This table collects our PW91 results for the density of states near the Fermi level and density of 11 crystals that contain lanthanum. We run all calculations in VASP.

| crystal | structure | DOS within 0.2 eV of the Fermi level (states/eV per atom) | density (g/cm³) |
|---|---|---|---|
| LaRu2Si2 | I4/mmm | 0.444 | 7.319 |
| LaPd2Si | R-3m | 0.562 | 7.716 |
| LaRu2Ge2 | I4/mmm | 0.473 | 8.446 |
| LaCu2Si | R-3m | 0.595 | 6.485 |
| LaPt2Si | R-3m | 0.484 | 11.191 |
| LaCo2Si | R-3m | 0.890 | 6.785 |
| LaB2 | I4/mmm | 0.559 | 4.682 |
| LaAgBiSb | P4/nmm | 0.279 | 8.584 |
| LaPdBiSb | P4/nmm | 0.642 | 8.832 |
| LaC2 | I4/mmm | 0.349 | 5.280 |
| LaCu2Si2 | I4/mmm | 0.290 | 6.186 |

For these crystals, the density tells us little about the density of states near the Fermi level: the two show no clear relation. LaB2 gives the lowest density we find in this table, 4.682 g/cm³, while LaPt2Si gives the highest density, 11.191 g/cm³.